**Results for crystals of space group C2: maximum atomic spin moment and band gap**

Here we look at 8 crystals of space group C2. For each one the table gives maximum atomic spin moment and band gap, calculated with PBE using CP2K.

```
crystal	max. spin moment of an atom (μB)	band gap (eV)
Fe3RuN	2.6	0.000
HfV2O6	1.0	0.000
YTiTa2O8	1.0	0.167
V2FeAuO7	4.1	0.634
Li4IrRuO6	1.8	0.000
CsCrP2Te7	3.3	0.268
ZrHfTi2Cr2N6	2.8	0.000
V2MnAuO7	3.8	0.547
```

The band gap and the maximum atomic spin moment tend to move together. A crystal with a larger band gap usually has a larger maximum atomic spin moment as well. Not every pair fits. Compare YTiTa2O8 (band gap 0.167 eV, maximum atomic spin moment 1.0 μB) with Fe3RuN (band gap 0.000 eV, maximum atomic spin moment 2.6 μB). The band gap is larger for YTiTa2O8, and yet the maximum atomic spin moment is smaller. The 3 crystals that contain vanadium have a mean band gap of 0.394 eV. For the rest, the mean is 0.087 eV.